## Point defects in crystals that contain manganese and their gap between filled and empty levels and maximum atomic spin moment

Listed below are 16 point defects in crystals that contain manganese together with their gap between filled and empty levels and maximum atomic spin moment. These values were obtained from calculations with r2SCAN performed in the unnamed plane-wave code. The crystal structures had been relaxed beforehand with PBE.

| crystal | crystal structure | defect | gap between filled and empty levels (eV) | max. spin moment of an atom (μB) |
|---|---|---|---|---|
| CaMnF4 | I4/mcm | In-doped, cell of 24 atoms | 0.35 | 4.197 |
| TiMn2SnO6 | R3 | Sc-doped, cell of 40 atoms | 0.00 | 4.154 |
| Na4Li2MnCl8 | I4/mmm | Li-on-Na antisite, cell of 30 atoms | 3.74 | 4.466 |
| MnO2 | P4_2nm | H-doped, cell of 36 atoms | 0.23 | 2.895 |
| MnO | R-3m | Mn vacancy, +4.5% biaxial strain in the (0001) plane, cell of 31 atoms | 0.58 | 4.125 |
| Li2MgMn3O8 | R-3m | Li vacancy, cell of 55 atoms | 0.00 | 2.572 |
| MnAlO3 | P-1 | Al vacancy, cell of 29 atoms | 0.54 | 3.167 |
| MnZn2Te3 | Imm2 | Bi-doped, cell of 36 atoms | 0.00 | 4.351 |
| SrMn2O4 | I4_1/a | O vacancy (site 2 of 2), cell of 27 atoms | 0.96 | 3.477 |
| MnZnO2 | P1 | Zn vacancy (site 1 of 2), cell of 31 atoms | 0.00 | 3.941 |
| MnCd2S3 | P3m1 | P-doped, cell of 24 atoms | 0.00 | 4.212 |
| MnS | Cmc2_1 | S vacancy, cell of 31 atoms | 1.71 | 4.207 |
| V2Mn2O7 | C2/m | O vacancy (2-fold site), cell of 32 atoms | 0.08 | 3.901 |
| Li2Mn3CdO8 | R-3m | Mn interstitial, cell of 29 atoms | 0.11 | 4.129 |
| Mn5O8 | C2/m | Mn interstitial, cell of 27 atoms | 0.00 | 3.756 |
| NaMnO2 | P2/c | O interstitial, cell of 33 atoms | 1.88 | 3.212 |

Ordering the crystals by gap between filled and empty levels did not bring their maximum atomic spin moment into any evident pattern.